### Elastic constant C13 and lattice parameter c for a set of crystals with the hcp structure

For 7 crystals with the hcp structure, the table shows the elastic constant C13 and lattice parameter c. These were obtained from SevenNet-l3i5 calculations in SevenNet.

```
crystal  C13 (GPa)  c (Å)
Y               33   5.71
Sc              40   5.20
Al              58   4.77
Ti             107   4.62
Pd             110   4.59
Tc             244   4.42
Be              77   3.61
```

Crystals with a larger lattice parameter c mostly have a lower elastic constant C13. There are exceptions. Pd and Be go against this tendency. The lattice parameter c of Pd is larger, 4.59 Å against 3.61 Å. Yet its elastic constant C13 is higher, 110 GPa against 77 GPa.